Point defects in crystals that contain titanium: calculated maximum atomic spin moment and substitution energy

The values in the table were obtained from PBE+D3(BJ) calculations in GPAW 26.7.0 and cover the maximum atomic spin moment and substitution energy of 6 point defects in crystals that contain titanium.

| crystal | crystal structure | defect | max. spin moment of an atom (μB) | substitution energy (eV) |
|---|---|---|---|---|
| TiBr3 | P6_3/mcm | Sn-doped, cell of 24 atoms | 0.07 | 2.042 |
| TiSnSe4 | P3m1 | V-doped, cell of 24 atoms | 1.25 | 1.666 |
| TiMoTe2S2 | P-6m2 | Sb-doped, cell of 24 atoms | 0.18 | 0.911 |
| TiWTe2S2 | P-6m2 | As-doped, cell of 24 atoms | 0.14 | 0.213 |
| TiVS4 | P-3m1 | Ga-doped, −2.4% biaxial strain in the (0001) plane, cell of 24 atoms | 0.29 | 2.558 |
| TiSn2S6 | P-3m1 | V-doped, cell of 36 atoms | 0.99 | 1.843 |

The highest substitution energy in the table was found for Ga-doped TiVS4 (2.558 eV), the lowest substitution energy for As-doped TiWTe2S2 (0.213 eV). In this table, the substitution energy and the maximum atomic spin moment showed no clear relation.

The defects were neutral, and their energies referred to atoms exchanged with the pure elements.